# Distance to the site's neighbours, change in volume per atom and maximum gap near the Fermi level of point defects in crystals that contain hafnium

9 point defects in crystals that contain hafnium were calculated with PBEsol in VASP 6.6.1. The table gives their distance to the site's neighbours, change in volume per atom and maximum gap near the Fermi level.

| crystal | crystal structure | defect | mean distance to neighbours (Å) | change in volume (%) | max. gap near the Fermi level (eV) |
|---|---|---|---|---|---|
| SrHfO3 | Pnma | 8.33% P | 2.5114 | 7.54 | 2.51 |
| ZrHfTi2O8 | Imm2 | 25% Al | 1.9554 | -0.95 | 2.21 |
| HfTiO4 | Cm | 25% Nb | 2.0202 | 1.78 | 3.18 |
| ZrHf3O8 | Pmm2 | Nb-doped, cell of 24 atoms | 2.0111 | -0.34 | 3.39 |
| BaNaHfNbO6 | F-43m | Ta-doped, cell of 40 atoms | 1.9891 | 0.06 | 2.49 |
| Sr2HfTiO6 | I4/m | Nb-doped, cell of 40 atoms | 1.9965 | -0.45 | 2.59 |
| Zr3HfO8 | P-4m2 | Nb-doped, cell of 48 atoms | 1.9992 | -0.35 | 3.44 |
| Hf3TiO8 | I-42m | La-doped, cell of 24 atoms | 2.3498 | 5.92 | 3.25 |
| HfSiSn2O8 | Cmmm | N-doped, cell of 24 atoms | 1.8681 | 0.17 | 1.06 |

A larger distance to the site's neighbours tends to go with a larger change in volume per atom in this set. Compare Nb-doped Sr2HfTiO6 with N-doped HfSiSn2O8: distance to the site's neighbours 1.9965 Å and 1.8681 Å, change in volume per atom -0.45 % and 0.17 %. Here the larger distance to the site's neighbours comes with the smaller change in volume per atom. The 3 crystals that contain zirconium have a mean change in volume per atom of -0.55 %, the others one of 2.50 %.